For 21 single layers, the effective electron mass and effective hole mass were computed at the PBE level with FLEUR MaX-R8.1. The table gives the results. The crystal structures had been relaxed with PBEsol before these calculations.

| crystal | electron mass (mₑ) | hole mass (mₑ) |
|---|---|---|
| HfSeS | 0.354 | 0.198 |
| GaIn3Te2Se2 | 0.192 | 0.241 |
| InI | 0.219 | 0.246 |
| ZrHfS4 | 0.412 | 0.249 |
| Ge2PBr | 0.184 | 0.293 |
| InBCO | 0.518 | 0.382 |
| GaBCO | 0.487 | 0.400 |
| HfSn2S6 | 0.343 | 0.418 |
| WTe2 | 0.317 | 0.422 |
| LaLuGeI2 | 0.278 | 0.445 |
| MoS2 | 0.460 | 0.566 |
| Ga3P2N | 0.143 | 0.666 |
| WO2 | 0.372 | 0.786 |
| SnIBr | 0.287 | 1.080 |
| PbI2 | 0.261 | 1.149 |
| PbIBr | 0.298 | 1.433 |
| GaTe | 0.280 | 2.199 |
| NaBiCl4 | 0.600 | 2.318 |
| GaSe | 0.157 | 3.166 |
| SnO2 | 0.355 | 3.530 |
| InS | 0.246 | 3.668 |

At the top of the effective hole mass range stands InS with 3.668 mₑ. At the bottom stands HfSeS with 0.198 mₑ. The effective electron mass and the effective hole mass show no clear relation in this table.